### Table of band gap and density for crystals that contain magnesium

This table holds calculated values of the band gap and density for 17 crystals that contain magnesium. The calculations were done in CP2K at the LDA level. We should keep in mind that the mean atomic mass comes from the formula alone, not from the calculations.

| crystal | structure | mean atomic mass (u) | band gap (eV) | density (g/cm³) |
|---|---|---|---|---|
| MgPbSe2 | R-3m | 97 | 0.6 | 6.810 |
| MgZn2CdTe4 | Cm | 97 | 1.2 | 5.350 |
| Mg2ZnCdTe4 | Cm | 92 | 1.4 | 4.826 |
| MgHg2S3 | Imm2 | 87 | 0.4 | 6.031 |
| MgCdTeS | Cm | 74 | 1.1 | 4.431 |
| MgCd2HgO4 | R3m | 64 | 0.0 | 7.100 |
| MgZnSe2 | Imma | 62 | 0.0 | 5.388 |
| MgGeAs2 | I-42d | 62 | 0.8 | 4.271 |
| MgSe2 | P6_3/mmc | 61 | 0.0 | 4.136 |
| MgCd2S3 | P6_3mc | 58 | 1.4 | 4.018 |
| MgZnNi | Imma | 49 | 0.0 | 6.015 |
| MgTi2Ga | I-4m2 | 47 | 0.0 | 4.861 |
| MgSnO2 | Cm | 44 | 2.4 | 4.396 |
| MgZr2O5 | Cmcm | 36 | 4.4 | 4.533 |
| MgCl2 | fluorite | 32 | 3.0 | 2.570 |
| Mg3Al2Si3N8 | Pm | 20 | 2.8 | 3.228 |
| MgCO3 | R-3c | 17 | 5.1 | 3.076 |

There is a general tendency for the density to be lower in crystals whose band gap is larger. Not every pair follows this. Although MgZn2CdTe4 has a larger band gap than MgSe2 (1.2 eV against 0.0 eV), its density is higher (5.350 g/cm³ against 4.136 g/cm³). Likewise, MgZr2O5 and MgCd2S3 do not follow the tendency. With 4.4 eV, the band gap of MgZr2O5 is larger than the 1.4 eV of MgCd2S3, but its density of 4.533 g/cm³ is higher than the 4.018 g/cm³ found for MgCd2S3. The mean band gap is 3.0 eV among the 4 crystals that contain oxygen and 1.0 eV among the rest. Band gaps calculated with LDA are usually smaller than measured ones.